Using the unnamed code with r2SCAN, we calculated the density of states near the Fermi level and net spin moment per atom of 6 films that contain nitrogen, and the results are collected in the table.

| crystal | crystal structure | film | DOS within 0.2 eV of the Fermi level (states/eV per atom) | net moment per atom (μB) |
|---|---|---|---|---|
| Sr3MnN3(0001) | P6_3/m | 13.0 Å | 0.3 | 0.29 |
| Zr2VN3(10-10) | – | 8 Å, V at the surface | 0.3 | 0.40 |
| Ti2CrN3(001) | Immm | 8.8 Å | 0.3 | 0.41 |
| Zr2MoN3(10-10) | – | 8 Å, Mo at the surface | 0.3 | 0.18 |
| Mn4Ni4N(111) | – | 8 Å, Ni at the surface | 0.6 | 1.69 |
| Mn4Fe4N(111) | – | 8 Å, Fe at the surface | 0.9 | 2.57 |

Sorting by net spin moment per atom shows a tendency: the larger the net spin moment per atom, the higher the density of states near the Fermi level, with some departures. Averaged over the 3 crystals that contain manganese, the net spin moment per atom is 1.52 μB. For the rest, it is 0.33 μB.